This table lists the electron affinity, minimum direct gap and ionisation energy of 6 films with (001) faces, calculated with AM05 in SIESTA. Structural relaxation was carried out separately, with r2SCAN, before the properties were computed.

| crystal | crystal structure | film | electron affinity (eV) | minimum direct gap (eV) | ionisation energy (eV) |
|---|---|---|---|---|---|
| SrS(001) | rock salt | 17.9 Å | 1.67 | 2.520 | 4.186 |
| RuSe2(001) | Pa-3 | 12.0 Å | 4.22 | 0.620 | 4.824 |
| TiGeO4(001) | P2_1/c | 7.4 Å | 4.56 | 1.769 | 6.330 |
| AlGaS3(001) | C2/m | 6.8 Å | 4.27 | 2.280 | 6.378 |
| SiGeO4(001) | P2_1/c | 4.7 Å | 3.56 | 4.252 | 7.815 |
| SiO2(001) | C2/c | 3.4 Å | 3.52 | 4.984 | 8.416 |

A larger electron affinity goes, for most of the crystals, with a smaller minimum direct gap. TiGeO4(001) and RuSe2(001) run against the tendency: with an electron affinity of 4.56 eV against 4.22 eV, TiGeO4(001) has the larger electron affinity, whereas its minimum direct gap, 1.769 eV against 0.620 eV, is larger.